### Mean nearest-neighbour distance and in-plane Young's modulus for sheets that contain selenium

Calculated values (PET-OMat-S, UPET 0.3.1) of the mean nearest-neighbour distance and in-plane Young's modulus are tabulated for 7 sheets that contain selenium.

```
crystal,mean nearest-neighbour distance (Å),in-plane Young's modulus (N/m)
Mo4Te4SeS3,2.538,88.9
VPtSe4,2.529,42.1
VSe2,2.510,57.4
Ga6Te2Se3S,2.480,61.2
FeSbSe4,2.461,28.9
AlGaSeS,2.394,67.1
Al4Ga2Se3S3,2.392,68.8
```

No tendency linking the in-plane Young's modulus to the mean nearest-neighbour distance can be made out from these values. The mean nearest-neighbour distance of Mo4Te4SeS3, 2.538 Å, is the largest mean nearest-neighbour distance in the table. At the other end stands Al4Ga2Se3S3 with 2.392 Å.